The table lists the ionisation energy and band gap of 17 films with (100) faces that contain antimony, calculated with HSE06 in VASP. Prior relaxation of the structures used r2SCAN.

```
crystal           crystal structure    film  ionisation energy (eV)  band gap (eV)
SrCaSb(100)                  I4/mmm   9.7 Å                   2.655           0.34
Ga2InSb3(100)                 I-4m2   6.6 Å                   4.918           0.60
Al2InSb3(100)                 I-4m2   6.7 Å                   5.176           0.63
AlIn2Sb3(100)                 I-4m2   6.8 Å                   5.055           0.67
GaIn2Sb3(100)                  Imm2   6.8 Å                   4.971           0.74
KCdSb(100)                   P4/nmm  19.2 Å                   3.560           0.90
Al4InSb4P(100)                  I-4  14.4 Å                   5.275           0.92
Sr2Ca2BiSbO(100)               I4mm   4.8 Å                   3.257           0.98
Al2InSbAs2(100)                Imm2  10.5 Å                   5.315           1.22
In5Sb2As3(100)                I-4m2   8.9 Å                   4.993           1.22
Ga3In2Sb5(100)                 Imm2   8.9 Å                   4.967           1.24
GaInSb2(100)                 Pmn2_1   8.9 Å                   4.955           1.26
Al2Ga3Sb4As(100)               Imm2   4.3 Å                   5.379           1.53
AlGa4Sb5(100)                  Imm2   4.3 Å                   5.334           1.67
Al2Ga3Sb5(100)                 Imm2   4.3 Å                   5.402           1.80
Al3Ga2Sb5(100)                 Imm2   4.4 Å                   5.478           1.92
Ga2InSbAs2(100)                Imm2   4.2 Å                   5.437           2.00
```

Crystals with a larger band gap tend to have a higher ionisation energy as well. Compared with Al2InSb3(100), Sr2Ca2BiSbO(100) has a larger band gap, 0.98 eV against 0.63 eV, and nevertheless a lower ionisation energy, 3.257 eV against 5.176 eV. A mean ionisation energy of 5.302 eV is found for the 8 crystals that contain aluminium, against 4.413 eV for all others.